Listed here are 6 crystals of three elements with their formation energy and minimum optical phonon frequency. All values were calculated with SCAN in VASP.

| crystal | structure | formation energy (eV/atom) | min. optical phonon at Γ (cm⁻¹) |
|---|---|---|---|
| InBN2 | P-4m2 | -0.10 | 308 |
| YPdBi | half-Heusler | -1.13 | 132 |
| NaLi2As | Heusler | -0.70 | 165 |
| YRuBi | half-Heusler | -0.34 | 108 |
| HfSnO3 | P4mm | -2.74 | -126 |
| KAgI2 | P-3m1 | -1.03 | -37 |

The minimum optical phonon frequency ranges from -126 cm⁻¹ for HfSnO3 to 308 cm⁻¹ for InBN2. Where the formation energy is higher, the minimum optical phonon frequency is in most cases higher too. For YRuBi and YPdBi, the tendency is reversed. Although YRuBi has the higher formation energy (-0.34 eV/atom against -1.13 eV/atom), its minimum optical phonon frequency of 108 cm⁻¹ is lower than that of YPdBi, 132 cm⁻¹.

Frequencies printed as negative are imaginary. They indicate that the structure is not stable in the form listed here.